**Films with (110) faces: mean nearest-neighbour distance and surface energy**

The table below gives the mean nearest-neighbour distance and surface energy of 15 films with (110) faces, calculated with PET-OMat-S in UPET 0.3.1.

| crystal | crystal structure | film | mean nearest-neighbour distance (Å) | surface energy (J/m²) |
|---|---|---|---|---|
| Ca(110) | fcc | 7.8 Å | 3.81 | 0.468 |
| Au(110) | fcc | 17.3 Å | 2.88 | 0.839 |
| Ta(110) | bcc | 7.0 Å | 2.81 | 2.270 |
| InAs(110) | zinc blende | 12.9 Å | 2.66 | 0.448 |
| NaCl(110) | rock salt | 4.0 Å | 2.65 | 0.268 |
| FeNiPt2(110) | P4/mmm | 7.7 Å | 2.62 | 2.120 |
| InCuTe2(110) | I-42d | 4.4 Å | 2.61 | 0.259 |
| FeCoPt2(110) | Pmmm | 6.6 Å | 2.60 | 1.748 |
| InAgSe2(110) | I-42d | 6.4 Å | 2.58 | 0.263 |
| GaAlAs2(110) | P4/mmm | 5.4 Å | 2.55 | 0.221 |
| NiCu(110) | CsCl type | 11.8 Å | 2.44 | 1.825 |
| NiPdSi2(110) | P4mm | 4.6 Å | 2.36 | 0.746 |
| BP(110) | zinc blende | 20.8 Å | 1.95 | 1.915 |
| RuOsB4(110) | Pmm2 | 7.3 Å | 1.88 | 1.793 |
| SiO2(110) | C222_1 | 8.8 Å | 1.60 | 1.517 |

The mean nearest-neighbour distance is largest for Ca(110) and smallest for SiO2(110), at 3.81 Å and 1.60 Å. The surface energy does not follow the mean nearest-neighbour distance in any clear way here. NaCl(110) and FeCoPt2(110) have nearly the same mean nearest-neighbour distance (2.65 Å and 2.60 Å) but clearly different values of surface energy (0.268 J/m² and 1.748 J/m²).